On the bulk modulus and density of crystals of space group P3m1

The table lists the bulk modulus and density of 9 crystals of space group P3m1, calculated with rVV10 in the unnamed plane-wave code. Calculations of this kind do not tell whether every crystal here can be made. Some of them exist only on paper.

| crystal | bulk modulus (GPa) | density (g/cm³) |
|---|---|---|
| Ti4Te3Se3S2 | 37.2 | 4.990 |
| Sn4Se7S | 35.0 | 5.513 |
| Sc2GeSb2Te7 | 37.2 | 5.695 |
| ScGe2SbTe5 | 41.5 | 5.743 |
| ScSn2SbTe5 | 38.6 | 5.830 |
| Zr2Te3Se | 33.4 | 5.880 |
| Zr4Te7Se | 33.1 | 5.952 |
| Hf2Te3Se | 33.3 | 7.530 |
| W2Te3Se | 43.4 | 9.104 |

The density and the bulk modulus did not appear to be related in any clear way here.